Computed Poisson's ratio, estimated Vickers hardness and maximum zone-centre phonon frequency without LO shift for crystals that contain nitrogen

The table below collects the Poisson's ratio, estimated Vickers hardness and maximum zone-centre phonon frequency without LO shift for 7 crystals that contain nitrogen, computed with SevenNet-0 in SevenNet. The mean atomic mass column isn't a calculated result, since it simply follows from the formula.

```
crystal,structure,mean atomic mass (u),Poisson's ratio,estimated Vickers hardness (GPa),"max. phonon at Γ, no LO shift (cm⁻¹)"
Al4InN5,R3m,29,0.2976,13,783.33
Sn3N4,P6_3/m,59,0.3733,4,704.27
GaAlN2,P3m1,31,0.2819,15,660.30
InN,wurtzite,64,0.3156,7,532.24
Si3Ge2SnN8,C2,33,0.3043,14,918.22
InN,zinc blende,64,0.3144,7,405.95
AlGa2PN2,I-4m2,38,0.3224,7,540.25
```

There's a trend here: go to a higher Poisson's ratio and the estimated Vickers hardness tends to be lower. Not every pair fits. With 0.3043, Si3Ge2SnN8 has a higher Poisson's ratio than Al4InN5 (0.2976), and still its estimated Vickers hardness of 14 GPa is higher than that of Al4InN5, 13 GPa.

Averaging the Poisson's ratio over the 3 crystals that contain aluminium gives 0.3006. Over the others it gives 0.3269. Nothing in the table has a Poisson's ratio above that of Sn3N4, 0.3733, or below that of GaAlN2, 0.2819.